We now look at 13 crystals of three elements. Their density, volume per atom and formation energy, as given below, come from PBEsol calculations carried out in VASP 6.6.1. The mean atomic mass is not a calculated result. It follows directly from the chemical formula.

| crystal | structure | density (g/cm³) | mean atomic mass (u) | volume per atom (Å³) | formation energy (eV/atom) |
|---|---|---|---|---|---|
| Y3Si6N11 | P4bm | 4.13 | 29.47 | 11.849 | −1.48 |
| LiIn2F6 | P321 | 4.64 | 38.95 | 13.940 | −2.43 |
| Zr4Si7Ge | C2 | 5.35 | 52.84 | 16.397 | −0.66 |
| Ti4Cr3N7 | C2/m | 5.92 | 31.82 | 8.930 | −1.36 |
| WGe3O8 | Immm | 7.24 | 44.14 | 10.125 | −1.76 |
| Cd2Hg5Te7 | R3m | 7.29 | 151.50 | 34.510 | −0.21 |
| TiMoN | I-4m2 | 7.46 | 52.61 | 11.706 | −0.97 |
| CuBiO2 | P2_1/m | 7.96 | 76.13 | 15.879 | −0.95 |
| Zr4WC5 | R-3m | 8.32 | 60.88 | 12.146 | −0.75 |
| TaNb3Cr8 | P3m1 | 8.99 | 72.97 | 13.483 | −0.04 |
| Nb6AlPt | Pm-3 | 9.58 | 97.44 | 16.890 | −0.33 |
| Ni2Cu2Ir | I4/mmm | 12.42 | 87.34 | 11.673 | 0.15 |
| YFePt4 | P-6m2 | 14.90 | 154.18 | 17.188 | −0.52 |

The density ranges from 4.13 g/cm³ for Y3Si6N11 up to 14.90 g/cm³ for YFePt4. There is a general tendency for the density to be higher in crystals whose mean atomic mass is higher.

An exception appears with Cd2Hg5Te7 and TaNb3Cr8. The density of Cd2Hg5Te7 is lower (7.29 g/cm³, against 8.99 g/cm³ for TaNb3Cr8), even though Cd2Hg5Te7 has the higher mean atomic mass (151.50 u, against 72.97 u). At first sight it may seem odd that Cd2Hg5Te7 is less dense than TaNb3Cr8 although its atoms are heavier. The explanation is that they take up more room, with a volume per atom of 34.510 Å³ against 13.483 Å³. Since density is mean atomic mass divided by volume per atom, this is the whole reason. For the 3 crystals that contain nitrogen, the mean density comes to 5.84 g/cm³. The remaining crystals average 8.67 g/cm³. Cd2Hg5Te7 and YFePt4 have nearly the same mean atomic mass (151.50 u and 154.18 u), yet their values of density differ clearly: 7.29 g/cm³ against 14.90 g/cm³.